The table below lists the longitudinal speed of sound, bulk modulus and volume per atom of 10 crystals that contain mercury, which I calculated with Stillinger-Weber in LAMMPS. Calculations of this kind leave open whether each of these crystals can be made. A few exist only on paper.

```
crystal       structure  longitudinal speed of sound (km/s)  bulk modulus (GPa)  volume per atom (Å³)
ZnCd3Hg4Te8          Cm                                 3.1                43.9                33.087
Zn3CdHg2Te6          Cm                                 3.3                48.7                30.965
Zn3Hg3Te4Se2       P3m1                                 3.2                48.8                28.657
Hg5Te2Se2S         Imm2                                 3.0                49.2                29.589
Hg6TeSe3S2         P3m1                                 3.1                53.5                27.871
Hg5TeSe2S2         Imm2                                 3.1                54.1                27.862
CdHg2Se2S          Imm2                                 3.5                56.0                26.973
Zn2Cd3Hg3Se8       Cmm2                                 3.7                56.5                26.565
Zn3CdHgSe5         Imm2                                 3.9                59.9                24.719
Hg3SeS2            P3m1                                 3.4                62.4                26.072
```

At one end of the range in bulk modulus stands Hg3SeS2 with 62.4 GPa, at the other ZnCd3Hg4Te8 with 43.9 GPa. If I compare two crystals from the table, the one with the higher bulk modulus more often than not has the smaller volume per atom. Not every pair fits. For Hg5Te2Se2S and Zn3Hg3Te4Se2 the bulk modulus is 49.2 GPa and 48.8 GPa, the volume per atom 29.589 Å³ and 28.657 Å³, so Hg5Te2Se2S has the larger volume per atom in spite of its higher bulk modulus.